### Shear modulus, lattice parameter a, elastic constant C12 and elastic constant C33 of crystals of space group P4mm that contain carbon

For 14 crystals of space group P4mm that contain carbon we calculated the shear modulus, lattice parameter a, elastic constant C12 and elastic constant C33 with PET-OMat-S in UPET, and the results are gathered in the table below.

```
crystal      shear modulus (GPa)  a (Å)  C12 (GPa)  C33 (GPa)
KIn2SbC                     9.70   4.67         40         24
KIn2AsC                     7.78   4.38         37         32
CsY2AsC                    13.87   4.79         37         32
CsLu2AsC                   14.52   4.64         41         37
MgV2C2                     23.09   3.76         85        125
V2CdC2                     21.68   3.83         92        130
Mn3Cd2Ni3C2                62.94   3.91         91        245
Cd2Fe3Ni3C2                68.02   3.86        118        285
Mg2Fe3Co3C2                95.98   3.79         68        328
NbCr2RuC2                  88.10   3.10        300        415
TaNbW2CN3                 103.17   3.05        353        495
TiNb5CN5                  103.88   3.13        272        521
Nb3Mo3CN5                  97.96   3.05        340        573
Ti3Ta3C4N2                167.20   3.11        218        574
```

The shear modulus and the elastic constant C33 broadly move together here, with a higher shear modulus typically paired with a higher elastic constant C33. KIn2SbC and KIn2AsC break the pattern: KIn2SbC has the higher shear modulus of the two (9.70 GPa versus 7.78 GPa), and still its elastic constant C33 (24 GPa) is lower than that of KIn2AsC (32 GPa).

If we separate out the 4 crystals that contain nitrogen, their mean shear modulus is 118.05 GPa, against 40.57 GPa for the remainder of the table. The highest shear modulus in the table belongs to Ti3Ta3C4N2 (167.20 GPa), and the lowest to KIn2AsC (7.78 GPa).